# A look at density of states at the Fermi level, density, volume per atom and lattice parameter c in crystals of space group P4mm

None of the values below were measured. The density of states at the Fermi level, density, volume per atom and lattice parameter c of these 7 crystals of space group P4mm were calculated with PBE+rVV10L in VASP.

| crystal | DOS at the Fermi level (states/eV per atom) | density (g/cm³) | volume per atom (Å³) | c (Å) |
|---|---|---|---|---|
| CoBiO3 | 0.32 | 9.1 | 11.531 | 4.1811 |
| ZnCrGaFe | 0.50 | 7.6 | 13.294 | 5.5957 |
| ZnCrAlFe | 0.60 | 6.3 | 13.239 | 5.6427 |
| CoAsO3 | 0.46 | 5.7 | 10.648 | 4.1146 |
| ZnCrInFe | 0.47 | 7.9 | 15.143 | 5.8779 |
| CoSbO3 | 0.40 | 6.8 | 11.249 | 4.1661 |
| ZnCrTlFe | 0.56 | 10.0 | 15.754 | 5.9832 |

ZnCrAlFe tops the list for density of states at the Fermi level with 0.60 states/eV per atom, while CoBiO3 comes last with 0.32 states/eV per atom. By and large, the higher the density of states at the Fermi level, the larger the lattice parameter c. CoAsO3 and CoBiO3 go against this tendency. CoAsO3 has the higher density of states at the Fermi level (0.46 states/eV per atom against 0.32 states/eV per atom), yet its lattice parameter c is smaller than that of CoBiO3: 4.1146 Å compared with 4.1811 Å. Consider ZnCrAlFe 0.60 states/eV per atom, ZnCrGaFe 0.50 states/eV per atom, ZnCrInFe 0.47 states/eV per atom, ZnCrTlFe 0.56 states/eV per atom. One element moves down its group at each step, but the density of states at the Fermi level goes up at some steps and down at others. On average, the density of states at the Fermi level comes to 0.39 states/eV per atom for the 3 crystals that contain oxygen, and to 0.53 states/eV per atom for the rest.

Calculations of this kind cannot tell whether all of these crystals can actually be made, and some of them exist only on paper.